Fermi velocity and density of states near the Fermi level across elemental crystals

The table below lists the Fermi velocity and density of states near the Fermi level of 12 elemental crystals, calculated with PBEsol+SOC in GPAW. The geometries are taken from an earlier relaxation carried out with PBEsol.

| crystal | structure | mean Fermi velocity (×10⁵ m/s) | DOS within 0.2 eV of the Fermi level (states/eV per atom) |
|---|---|---|---|
| Ce | hcp | 2.4 | 2.87 |
| Y | hcp | 2.6 | 1.94 |
| Lu | hcp | 2.9 | 1.65 |
| Ta | bcc | 5.9 | 1.38 |
| Rh | fcc | 6.0 | 1.29 |
| Fe | hcp | 3.7 | 1.17 |
| Ir | hcp | 5.0 | 1.17 |
| Sr | bcc | 2.8 | 1.14 |
| Ti | hcp | 2.8 | 1.06 |
| Ru | hcp | 7.0 | 0.78 |
| In | I4/mmm | 15.0 | 0.43 |
| Zn | hcp | 14.5 | 0.18 |

Sorting the table by Fermi velocity shows the density of states near the Fermi level changing in the opposite direction in most cases, if not in all. Among the crystals that break the pattern are Ta and Ti, where a higher Fermi velocity for Ta (5.9 ×10⁵ m/s against 2.8 ×10⁵ m/s) goes with a higher density of states near the Fermi level (1.38 states/eV per atom against 1.06 states/eV per atom). Rh is also an exception when set beside Sr, because its Fermi velocity of 6.0 ×10⁵ m/s is higher than the 2.8 ×10⁵ m/s of Sr while its density of states near the Fermi level of 1.29 states/eV per atom is higher than the 1.14 states/eV per atom of Sr. No crystal here exceeds In in Fermi velocity, and none falls below Ce, whose value of 2.4 ×10⁵ m/s compares with 15.0 ×10⁵ m/s for In.